The table below lists the longitudinal speed of sound, formation energy and elastic constant C44 of 11 crystals that contain tellurium. All values were calculated with PET-OMat-S using UPET.

| crystal | longitudinal speed of sound (km/s) | formation energy (eV/atom) | C44 (GPa) |
|---|---|---|---|
| Hg5Te2S3 (R3m) | 2.8 | -0.1040 | 12.27 |
| Hg4Te2SeS (P4/mmm) | 2.8 | 0.0397 | 15.77 |
| CrCdTe2 (R3m) | 3.0 | -0.1398 | 7.42 |
| ThBiTe (P4/nmm) | 3.2 | -0.8963 | 24.82 |
| MnCuTe2 (P-3m1) | 3.2 | -0.0905 | 11.52 |
| GaAuTe2 (R-3m) | 3.2 | -0.1316 | 32.24 |
| ThSbTe (P4/nmm) | 3.6 | -1.0493 | 31.85 |
| MgZn3Te4 (P-43m) | 3.6 | -0.5661 | 24.57 |
| ZnCr2Te4 (spinel) | 3.7 | -0.2954 | 22.75 |
| Mg3Cd3TeS5 (P3m1) | 4.4 | -0.9641 | 14.97 |
| Zn5Te2S3 (I-4m2) | 4.4 | -0.6327 | 35.51 |

The formation energy ranges from -1.0493 eV/atom for ThSbTe to 0.0397 eV/atom for Hg4Te2SeS. There is a tendency in the table for the formation energy to be lower where the longitudinal speed of sound is higher.

ZnCr2Te4 and ThBiTe are one example that goes against this tendency. ZnCr2Te4 has the higher longitudinal speed of sound (3.7 km/s against 3.2 km/s), but its formation energy is higher: -0.2954 eV/atom against -0.8963 eV/atom. The same kind of exception appears for Zn5Te2S3 and ThSbTe. Although the longitudinal speed of sound of Zn5Te2S3 (4.4 km/s) is higher than that of ThSbTe (3.6 km/s), the formation energy of Zn5Te2S3 (-0.6327 eV/atom) is higher than that of ThSbTe (-1.0493 eV/atom).